### Transverse speed of sound, volume per atom, Poisson's ratio and density in crystals of two elements, calculated values

Below are 13 crystals of two elements. For each, the table gives transverse speed of sound, volume per atom, Poisson's ratio and density as calculated with PET-MAD-S 1.6 in UPET 0.3.1.

```
crystal    structure  transverse speed of sound (km/s)  volume per atom (Å³)  Poisson's ratio  density (g/cm³)
NbAs       NiAs type                               2.8                 17.53             0.31             7.95
AgPt          P4/mmm                               1.5                 16.19             0.39            15.54
AuPt          P4/mmm                               1.4                 16.48             0.40            19.75
Al7Mo           Pm-3                               4.1                 15.70             0.27             3.77
PdPb4           Ccce                               1.0                 28.00             0.37            11.09
Ag3Pt         I4/mmm                               1.6                 16.69             0.36            12.90
LiI        rock salt                               1.9                 26.84             0.21             4.14
NaAu2    cubic Laves                               1.6                 20.30             0.34            11.37
CdSb2         P2_1/m                               1.6                 28.40             0.29             6.94
Si9Ge             Cm                               4.5                 20.40             0.24             2.65
WS3        ReO3 type                               2.7                 25.33             0.38             4.59
TaPd8         I4/mmm                               2.2                 15.13             0.34            12.59
CuH2          rutile                               2.5                  7.05             0.35             5.15
```

There is a tendency here. Crystals with a higher transverse speed of sound usually have a lower density. An example that breaks the trend is NbAs, whose transverse speed of sound of 2.8 km/s is higher than the 1.9 km/s of LiI, but whose density of 7.95 g/cm³ is higher than the 4.14 g/cm³ of LiI. Mean transverse speed of sound: 1.5 km/s for the 3 crystals that contain platinum, 2.5 km/s for the rest.